# Crystals with the rock-salt structure: lattice parameter a and band gap

Listed here are 10 crystals with the rock-salt structure together with their lattice parameter a and band gap. The calculations used PBE+D3(BJ) as implemented in VASP.

| crystal | a (Å) | band gap (eV) |
|---|---|---|
| BiTe | 6.40 | 0.00 |
| FeO | 4.28 | 0.00 |
| TiC | 4.29 | 0.00 |
| PbS | 5.93 | 0.37 |
| BaO | 5.57 | 2.04 |
| BaS | 6.39 | 2.12 |
| TlBr | 6.78 | 2.31 |
| MgS | 5.15 | 2.84 |
| CsI | 7.71 | 3.90 |
| AlN | 4.03 | 4.67 |

No clear trend links band gap to lattice parameter a in this set. Lattice parameter a ranges from 4.03 Å for AlN up to 7.71 Å for CsI.